Below are the densities of 10 crystals of two elements. These were computed, not measured. We used PBE as run in VASP. The mean atomic mass in the table followed directly from each formula.

```
crystal	mean atomic mass (u)	density (g/cm³)
Zn4S (P-43m)	59	5.3
Hg3H2 (P-1)	121	7.7
Si3N2 (Pm-3m)	22	2.8
Sb2Se3 (Fd-3m)	96	3.9
GaAs3 (P4/mmm)	74	6.2
NaTi3 (Cu3Au type)	42	3.7
Ho2O (I4/mmm)	115	7.8
DyAl (CsCl type)	95	6.6
Sm3F2 (P4/mmm)	98	5.7
MoPb (CsCl type)	152	12.7
```

The density was highest for MoPb (12.7 g/cm³) and lowest for Si3N2 (2.8 g/cm³). We saw a tendency in the table. Where the density was higher, the mean atomic mass was mostly higher too.

Compare GaAs3 with Sb2Se3. The density of GaAs3 was 6.2 g/cm³, that of Sb2Se3 was 3.9 g/cm³. The mean atomic mass came to 74 u and 96 u. So the mean atomic mass of GaAs3 was lower, against the tendency. The atoms of Sb2Se3 were heavier, yet Sb2Se3 was the less dense crystal. Its atoms took up more room: 40.83 Å³ per atom against 19.76 Å³ for GaAs3. Density is mean atomic mass over volume per atom. The extra room more than made up for the mass.